# Calculated ionisation energy, minimum direct gap and electron affinity of films that contain silicon

For 6 films that contain silicon, the ionisation energy, minimum direct gap and electron affinity were calculated in Quantum ESPRESSO at the PBE level and are listed in the table. The crystal structures were relaxed beforehand with r2SCAN.

```
crystal         crystal structure              film  ionisation energy (eV)  minimum direct gap (eV)  electron affinity (eV)
Cs2SiF6(110)                Fm-3m            12.5 Å                     7.7                    6.400                   1.311
SiGe(0001)                  P-6m2   6.5 Å, H-capped                     4.6                    1.222                   3.505
Si3Ge(110)                   Cmcm  12.7 Å, H-capped                     4.6                    0.979                   3.742
ZnSiN2(11-20)                P3m1             9.1 Å                     5.0                    1.097                   3.943
SiO2(100)                P4_12_12            10.1 Å                     6.7                    2.522                   4.221
ZrSiGe2O8(010)               Cmmm             9.6 Å                     6.8                    1.934                   4.878
```

The ionisation energy and the minimum direct gap tend to rise together: where the ionisation energy is higher, the minimum direct gap is usually larger. An exception appears with ZnSiN2(11-20), whose ionisation energy of 5.0 eV exceeds that of SiGe(0001) (4.6 eV). Its minimum direct gap, 1.097 eV, is nevertheless smaller than that of SiGe(0001), 1.222 eV.